For 7 point defects in crystals that contain bromine we tabulate the outward shift of the neighbours and maximum shift of a host atom. These are computed results, obtained with MACE-MPA-0+D3(BJ) using MACE.

| crystal | crystal structure | defect | mean outward shift of neighbours (Å) | max. shift of a host atom (Å) |
|---|---|---|---|---|
| LiBr | I4/mmm | Br vacancy, +2% biaxial strain in the (001) plane, cell of 31 atoms | 0.204 | 0.2 |
| Mg2BrCl3 | P3m1 | Cl vacancy (site 3 of 3), cell of 23 atoms | 0.114 | 0.1 |
| CdBr2 | R-3m | Cd vacancy, cell of 35 atoms | 0.104 | 0.1 |
| CsBr | I4/mmm | Cs vacancy, −1.5% biaxial strain in the (001) plane, cell of 31 atoms | 0.117 | 0.1 |
| Sr4SiIBr3 | P-43m | Br vacancy, cell of 35 atoms | 0.146 | 0.5 |
| Bi2I5Br | Cm | Br-on-I antisite (site 1 of 3), cell of 24 atoms | -0.017 | 0.1 |
| Ta2Br5Cl3 | Cm | Br vacancy (site 2 of 3), cell of 29 atoms | 0.446 | 0.4 |

Of the crystals listed, the Br vacancy in Ta2Br5Cl3 has the largest outward shift of the neighbours (0.446 Å) and the Br-on-I antisite in Bi2I5Br the smallest (-0.017 Å). There is a tendency, rather than a strict rule, for a larger outward shift of the neighbours to accompany a larger maximum shift of a host atom. Compare the Br vacancy in LiBr with the Br vacancy in Sr4SiIBr3. The outward shift of the neighbours is 0.204 Å for the Br vacancy in LiBr and 0.146 Å for the Br vacancy in Sr4SiIBr3, so the Br vacancy in LiBr has the larger outward shift of the neighbours, but its maximum shift of a host atom is smaller: 0.2 Å against 0.5 Å.